## Values of defect formation energy, gap between filled and empty levels, outward shift of the neighbours and maximum shift of a host atom for point defects in crystals that contain cadmium

We calculated the defect formation energy, gap between filled and empty levels, outward shift of the neighbours and maximum shift of a host atom of 14 point defects in crystals that contain cadmium with PBE, using Quantum ESPRESSO, and collected the results in this table.

```json
[
  {"crystal": "CsCdF3", "crystal structure": "cubic perovskite", "defect": "Cd vacancy, cell of 39 atoms", "defect formation energy (eV)": 6.6, "gap between filled and empty levels (eV)": 0.000, "mean outward shift of neighbours (Å)": 0.20, "max. shift of a host atom (Å)": 0.200},
  {"crystal": "CdCl2", "crystal structure": "–", "defect": "Cd vacancy, sheet, cell of 35 atoms", "defect formation energy (eV)": 5.8, "gap between filled and empty levels (eV)": 0.000, "mean outward shift of neighbours (Å)": 0.14, "max. shift of a host atom (Å)": 0.147},
  {"crystal": "MgZnCdO3", "crystal structure": "P-3m1", "defect": "Cd-on-Mg antisite, cell of 48 atoms", "defect formation energy (eV)": 3.7, "gap between filled and empty levels (eV)": 0.459, "mean outward shift of neighbours (Å)": 0.12, "max. shift of a host atom (Å)": 0.120},
  {"crystal": "Zn2Cd3SeS4", "crystal structure": "R3m", "defect": "S vacancy (site 3 of 4), cell of 29 atoms", "defect formation energy (eV)": 3.1, "gap between filled and empty levels (eV)": 1.031, "mean outward shift of neighbours (Å)": 0.10, "max. shift of a host atom (Å)": 0.746},
  {"crystal": "Zn4CdHgTe6", "crystal structure": "P3m1", "defect": "Hg-on-Te antisite (site 1 of 6), cell of 36 atoms", "defect formation energy (eV)": 2.7, "gap between filled and empty levels (eV)": 0.000, "mean outward shift of neighbours (Å)": 0.09, "max. shift of a host atom (Å)": 0.279},
  {"crystal": "ZnCdO2", "crystal structure": "P3m1", "defect": "Cd vacancy, cell of 35 atoms", "defect formation energy (eV)": 4.5, "gap between filled and empty levels (eV)": 0.000, "mean outward shift of neighbours (Å)": 0.05, "max. shift of a host atom (Å)": 0.161},
  {"crystal": "CdO", "crystal structure": "rock salt", "defect": "O vacancy, cell of 31 atoms", "defect formation energy (eV)": 2.5, "gap between filled and empty levels (eV)": 0.156, "mean outward shift of neighbours (Å)": 0.00, "max. shift of a host atom (Å)": 0.020},
  {"crystal": "Cs4CdHgTe2", "crystal structure": "R-3m", "defect": "Hg-on-Cd antisite, −2% biaxial strain in the (0001) plane, cell of 32 atoms", "defect formation energy (eV)": -0.6, "gap between filled and empty levels (eV)": 1.687, "mean outward shift of neighbours (Å)": 0.00, "max. shift of a host atom (Å)": 0.012},
  {"crystal": "MgZn3Cd2O6", "crystal structure": "P3m1", "defect": "Mg-on-Zn antisite (site 2 of 3), cell of 36 atoms", "defect formation energy (eV)": -2.4, "gap between filled and empty levels (eV)": 0.439, "mean outward shift of neighbours (Å)": -0.01, "max. shift of a host atom (Å)": 0.014},
  {"crystal": "Mg2ZnCdO4", "crystal structure": "P4/mmm", "defect": "Mg-on-Cd antisite, cell of 32 atoms", "defect formation energy (eV)": -4.4, "gap between filled and empty levels (eV)": 0.403, "mean outward shift of neighbours (Å)": -0.12, "max. shift of a host atom (Å)": 0.122},
  {"crystal": "Zn2CdO3", "crystal structure": "P3m1", "defect": "O vacancy (site 4 of 6), cell of 35 atoms", "defect formation energy (eV)": 3.2, "gap between filled and empty levels (eV)": 0.586, "mean outward shift of neighbours (Å)": -0.13, "max. shift of a host atom (Å)": 0.479},
  {"crystal": "Zn3CdO4", "crystal structure": "P3m1", "defect": "Zn-on-Cd antisite, cell of 32 atoms", "defect formation energy (eV)": -1.1, "gap between filled and empty levels (eV)": 0.329, "mean outward shift of neighbours (Å)": -0.17, "max. shift of a host atom (Å)": 0.230},
  {"crystal": "ZnCd4Te3S2", "crystal structure": "R3m", "defect": "S-on-Te antisite (next to 3 Cd and 1 Zn), cell of 30 atoms", "defect formation energy (eV)": -0.6, "gap between filled and empty levels (eV)": 0.071, "mean outward shift of neighbours (Å)": -0.23, "max. shift of a host atom (Å)": 0.277},
  {"crystal": "ZnCd4TeSe4", "crystal structure": "R3m", "defect": "Cd vacancy (site 1 of 4), cell of 29 atoms", "defect formation energy (eV)": 2.1, "gap between filled and empty levels (eV)": 0.000, "mean outward shift of neighbours (Å)": -0.34, "max. shift of a host atom (Å)": 0.415}
]
```

There is a general tendency here: the outward shift of the neighbours is mostly larger where the defect formation energy is higher. The Cd vacancy in ZnCd4TeSe4 and the Mg-on-Zn antisite in MgZn3Cd2O6 go against the trend. With 2.1 eV against −2.4 eV, the Cd vacancy in ZnCd4TeSe4 has the higher defect formation energy, yet its outward shift of the neighbours of −0.34 Å is smaller than the −0.01 Å of the Mg-on-Zn antisite in MgZn3Cd2O6. The largest outward shift of the neighbours in the table belongs to the Cd vacancy in CsCdF3, at 0.20 Å, and the smallest outward shift of the neighbours belongs to the Cd vacancy in ZnCd4TeSe4, at −0.34 Å. The 10 crystals that contain zinc have a mean outward shift of the neighbours of −0.06 Å, the others one of 0.09 Å.

Defects are treated as neutral here, and the energies are for atoms exchanged with the pure elements.